Aluminium-doped crystals that contain silicon, with calculated density of states near the Fermi level, substitution energy and distance to the site's neighbours

This entry gives density of states near the Fermi level, substitution energy and distance to the site's neighbours for 7 aluminium-doped crystals that contain silicon. The values come from PBE calculations in Quantum ESPRESSO.

```
crystal     crystal structure                      defect  DOS within 0.4 eV of the Fermi level (states/eV per atom)  substitution energy (eV)  mean distance to neighbours (Å)
PdPtSi2                  P4mm  Al-doped, cell of 32 atoms                                                       0.19                    −1.083                             2.58
NiSi2                fluorite  Al-doped, cell of 24 atoms                                                       0.26                    −0.681                             2.40
PdPtSi           half-Heusler  Al-doped, cell of 24 atoms                                                       0.37                    −0.367                             2.53
Co2SiO4                spinel  Al-doped, cell of 28 atoms                                                       0.63                    −0.036                             1.79
Pd2Si                   P-62m  Al-doped, cell of 27 atoms                                                       0.27                    −0.026                             2.54
YNi2Si2                I4/mmm  Al-doped, cell of 25 atoms                                                       0.53                     0.661                             2.46
CoNi2RuSi8             P4/mmm  Al-doped, cell of 24 atoms                                                       0.26                     1.915                             2.57
```

Density of states near the Fermi level ranges from 0.19 states/eV per atom for Al-doped PdPtSi2 to 0.63 states/eV per atom for Al-doped Co2SiO4. Distance to the site's neighbours and density of states near the Fermi level tend to move in opposite directions. Where the distance to the site's neighbours is larger, the density of states near the Fermi level is mostly lower. Al-doped PdPtSi goes against this: its distance to the site's neighbours is larger than that of Al-doped NiSi2 (2.53 Å against 2.40 Å), yet its density of states near the Fermi level is higher (0.37 states/eV per atom against 0.26 states/eV per atom). The mean density of states near the Fermi level is 0.28 states/eV per atom over the 3 crystals that contain palladium. Over the others it is 0.42 states/eV per atom.